Computed maximum gap near the Fermi level and maximum atomic spin moment for point defects in crystals that contain magnesium

Here we look at 10 point defects in crystals that contain magnesium. For each one, HSEsol calculations in the unnamed plane-wave code gave the maximum gap near the Fermi level and maximum atomic spin moment shown in the table. Before these calculations, the structures had been relaxed with a different method, r2SCAN.

```json
[
  {"crystal": "Mg2TiGeO6", "crystal structure": "R3", "defect": "Ga-doped, cell of 40 atoms", "max. gap near the Fermi level (eV)": 4.625, "max. spin moment of an atom (μB)": 0.14},
  {"crystal": "MgCdSn2O6", "crystal structure": "R3", "defect": "Bi-doped, cell of 40 atoms", "max. gap near the Fermi level (eV)": 1.397, "max. spin moment of an atom (μB)": 0.15},
  {"crystal": "NaMgBO3", "crystal structure": "C2/c", "defect": "Pb-doped, cell of 36 atoms", "max. gap near the Fermi level (eV)": 2.911, "max. spin moment of an atom (μB)": 0.16},
  {"crystal": "MgH2", "crystal structure": "rutile", "defect": "Mg vacancy, cell of 47 atoms", "max. gap near the Fermi level (eV)": 3.655, "max. spin moment of an atom (μB)": 0.18},
  {"crystal": "K2MgZnF6", "crystal structure": "Fm-3m", "defect": "25% Tl", "max. gap near the Fermi level (eV)": 3.387, "max. spin moment of an atom (μB)": 0.22},
  {"crystal": "MgZn3F8", "crystal structure": "Immm", "defect": "Zn vacancy (site 1 of 2), cell of 35 atoms", "max. gap near the Fermi level (eV)": 6.036, "max. spin moment of an atom (μB)": 0.37},
  {"crystal": "MgZn7O8", "crystal structure": "Amm2", "defect": "Zn vacancy (site 2 of 4), cell of 31 atoms", "max. gap near the Fermi level (eV)": 1.332, "max. spin moment of an atom (μB)": 0.43},
  {"crystal": "MgZnO2", "crystal structure": "Pmc2_1", "defect": "Mg vacancy, cell of 31 atoms", "max. gap near the Fermi level (eV)": 2.743, "max. spin moment of an atom (μB)": 0.49},
  {"crystal": "Mg2HfGeO6", "crystal structure": "R3", "defect": "Ge vacancy, cell of 39 atoms", "max. gap near the Fermi level (eV)": 3.397, "max. spin moment of an atom (μB)": 0.68},
  {"crystal": "MgNiO3", "crystal structure": "R-3", "defect": "H interstitial, cell of 41 atoms", "max. gap near the Fermi level (eV)": 2.546, "max. spin moment of an atom (μB)": 0.87}
]
```

Among these crystals, Ga-doped Mg2TiGeO6 has the smallest maximum atomic spin moment (0.14 μB) and the H interstitial in MgNiO3 the largest (0.87 μB). There is no clear tendency between maximum atomic spin moment and maximum gap near the Fermi level among these crystals.